## A table of crystals of space group P-3m1 with their minimum direct gaps

The table below lists the minimum direct gaps of 12 crystals of space group P-3m1, as calculated with PBE0@PBE in GPAW. Before these calculations, the structures were relaxed with a different method, PBEsol. The mean atomic mass in the table is not a result of the calculations. It follows directly from the chemical formula.

```
crystal    minimum direct gap (eV)  mean atomic mass (u)
BaPb2S3                       2.34                 108.0
CaMg2Bi2                      1.71                 101.3
KTlCl2                        5.35                  78.6
LaIn2BiO6                     4.45                  67.4
CaMg2Sb2                      2.61                  66.4
In2AgF3                       2.63                  65.8
CaCd2P2                       2.34                  65.4
Cd2HgF6                       4.73                  59.9
Y2O3                          7.09                  45.2
ZnCd2F6                       6.52                  44.9
Ca2PbF6                       7.04                  44.6
K3NaS2O8                      8.31                  23.7
```

Of the crystals in the table, K3NaS2O8 has the largest minimum direct gap, at 8.31 eV, and CaMg2Bi2 the smallest, at 1.71 eV. The mean atomic mass and the minimum direct gap tend to move in opposite directions: where the mean atomic mass is higher, the minimum direct gap is mostly smaller. One exception is KTlCl2. Its mean atomic mass of 78.6 u exceeds the 65.4 u of CaCd2P2, while its minimum direct gap, at 5.35 eV, is larger than that of CaCd2P2, at 2.34 eV. The mean minimum direct gap is 6.62 eV among the 3 crystals that contain oxygen and 3.92 eV among the rest.